# The density, lattice parameter a and density of states near the Fermi level of crystals with the rock-salt structure

Calculations with PBE in Quantum ESPRESSO 7.5 yield the density, lattice parameter a and density of states near the Fermi level of the 10 crystals with the rock-salt structure in the table. The column of mean atomic mass is derived from the formula rather than calculated.

| crystal | density (g/cm³) | mean atomic mass (u) | a (Å) | DOS within 0.2 eV of the Fermi level (states/eV per atom) |
|---|---|---|---|---|
| YP | 4.371 | 59.94 | 5.67 | 0.105 |
| YAs | 5.498 | 81.91 | 5.83 | 0.111 |
| YSb | 5.873 | 105.33 | 6.20 | 0.143 |
| YBi | 7.815 | 148.94 | 6.33 | 0.150 |
| SnP | 5.695 | 74.84 | 5.59 | 0.326 |
| GaTe | 6.340 | 98.66 | 5.91 | 0.415 |
| PtSi | 11.506 | 111.58 | 5.05 | 0.435 |
| TiB | 4.191 | 29.34 | 4.53 | 0.611 |
| WN | 15.927 | 98.92 | 4.35 | 0.649 |
| CoSi | 5.720 | 43.51 | 4.66 | 0.760 |

On the whole, the density of states near the Fermi level falls as the lattice parameter a rises, though not in every case. The tendency does not hold for YBi and YP: the lattice parameter a of YBi is larger (6.33 Å against 5.67 Å), but its density of states near the Fermi level, 0.150 states/eV per atom, is higher than that of YP, 0.105 states/eV per atom.

In the series YP 0.105 states/eV per atom, YAs 0.111 states/eV per atom, YSb 0.143 states/eV per atom, YBi 0.150 states/eV per atom, one element descends its group and the density of states near the Fermi level grows steadily. The density of states near the Fermi level of CoSi, 0.760 states/eV per atom, is the highest in the table, and that of YP, 0.105 states/eV per atom, is the lowest. A mean density of states near the Fermi level of 0.127 states/eV per atom holds for the 4 crystals that contain yttrium, and one of 0.533 states/eV per atom for the others.

PBE usually gives volumes slightly larger than measured, and so densities slightly too low.